### Formation energy, density and mean nearest-neighbour distance in a set of crystals of three elements

We calculated the formation energy, density and mean nearest-neighbour distance of 6 crystals of three elements with PET-OMat-S in UPET 0.3.1, and the table collects the results.

```
crystal,formation energy (eV/atom),density (g/cm³),mean nearest-neighbour distance (Å)
Co2NiS4 (spinel),-0.4677,4.97,2.19
SnC5N8 (I-4),0.5593,3.82,1.40
AlMoN2 (P3m1),-0.7052,5.54,1.92
WMo2N3 (P-3m1),-0.4185,11.45,2.18
NbSi4C5 (P3m1),-0.0854,3.91,1.92
SiGeSn2 (P-4m2),0.0944,4.84,2.65
```

Of all entries, SnC5N8 has the highest formation energy (0.5593 eV/atom) and AlMoN2 has the lowest (-0.7052 eV/atom). A higher density tends to go with a lower formation energy in this table. WMo2N3 and Co2NiS4 go against this tendency: WMo2N3 has the higher density (11.45 g/cm³ against 4.97 g/cm³), yet its formation energy, -0.4185 eV/atom, is higher than that of Co2NiS4, -0.4677 eV/atom.